### Crystals of three elements: band gaps

The band gaps in the following table were computed in VASP with HSEsol, for 7 crystals of three elements. Before these calculations, the structures had been relaxed with r2SCAN. The mean atomic mass needs no calculation of this kind, since it follows from the formula of each crystal.

```
crystal   structure  band gap (eV)  mean atomic mass (u)
HfSi2C3      Cmc2_1            0.9                  45.1
SiGeO4         P2_1            6.4                  27.5
Ge3Te2Se     I4/mmm            0.4                  92.0
Cu3AsS4       I-42m            0.7                  49.2
BaCu2Se2     I4/mmm            1.2                  84.5
LaAlO3         P3m1            2.6                  42.8
Mg2Zn3O5       Imm2            3.2                  32.5
```

Of all the crystals here, SiGeO4 has the largest band gap (6.4 eV), while Ge3Te2Se has the smallest (0.4 eV). As a rule, a larger band gap goes with a lower mean atomic mass in this table, with some exceptions. Compare BaCu2Se2 and HfSi2C3: the band gap is larger for BaCu2Se2 (1.2 eV, against 0.9 eV), but the mean atomic mass is higher (84.5 u, against 45.1 u). If you separate the 3 crystals that contain oxygen from the others, the mean band gap comes to 4.1 eV for them and 0.8 eV for the rest.